The calculations used r2SCAN as implemented in the unnamed plane-wave code. They were carried out for 15 films that contain tantalum. The table gives the resulting work function, mean nearest-neighbour distance and surface energy.

| crystal | crystal structure | film | work function (eV) | mean nearest-neighbour distance (Å) | surface energy (J/m²) |
|---|---|---|---|---|---|
| Ta8W(100) | I4/mmm | 19.6 Å | 3.8 | 2.7786 | 2.694 |
| Ta2NbC3(10-10) | P-3m1 | 5.5 Å | 4.3 | 2.0360 | 3.378 |
| TaNb4Ru5(100) | C2/m | 6.6 Å | 4.1 | 2.5860 | 2.591 |
| Ta2AlC(11-20) | P6_3/mmc | 6.1 Å | 3.8 | 2.2380 | 2.927 |
| Ta8Au(001) | I4/mmm | 3.4 Å | 3.9 | 2.6130 | 2.828 |
| TiTa4Mo5(101) | P4/mmm | 9.4 Å | 3.9 | 2.6337 | 3.145 |
| TiTaAl4(010) | Amm2 | 5.8 Å | 4.3 | 2.7481 | 1.957 |
| Ta6V7(10-11) | R-3m | 8.5 Å | 4.0 | 2.5767 | 2.889 |
| TaNb2N3(11-20) | P-6m2 | 5.9 Å | 4.3 | 2.1058 | 3.212 |
| TaC(110) | rock salt | 14.1 Å | 4.0 | 2.1774 | 3.430 |
| TaWC(11-20) | P3m1 | 7.7 Å | 3.9 | 2.0964 | 3.654 |
| TaWSi4(010) | Cmmm | 12.0 Å | 4.3 | 2.5520 | 2.303 |
| TaNbN2(110) | Cmc2_1 | 8.2 Å | 3.0 | 2.1153 | 3.110 |
| TaNb(010) | Cmmm | 13.9 Å | 4.7 | 2.8028 | 2.403 |
| HfTa2C3(001) | Immm | 14.4 Å | 4.2 | 2.2120 | 3.861 |

Sorted by surface energy, the table starts with TiTaAl4(010) at 1.957 J/m². It ends with HfTa2C3(001) at 3.861 J/m². The table shows a tendency. A larger mean nearest-neighbour distance usually comes with a lower surface energy. TiTa4Mo5(101) and TaWSi4(010) go against this tendency. TiTa4Mo5(101) has the larger mean nearest-neighbour distance, 2.6337 Å against 2.5520 Å. Yet its surface energy is higher, 3.145 J/m² against 2.303 J/m². The mean surface energy is 3.450 J/m² for the 5 crystals that contain carbon. For the rest it is 2.713 J/m². The mean nearest-neighbour distance is almost equal for Ta2AlC(11-20) and HfTa2C3(001), at 2.2380 Å and 2.2120 Å. The surface energy is not. It is 2.927 J/m² for Ta2AlC(11-20) and 3.861 J/m² for HfTa2C3(001).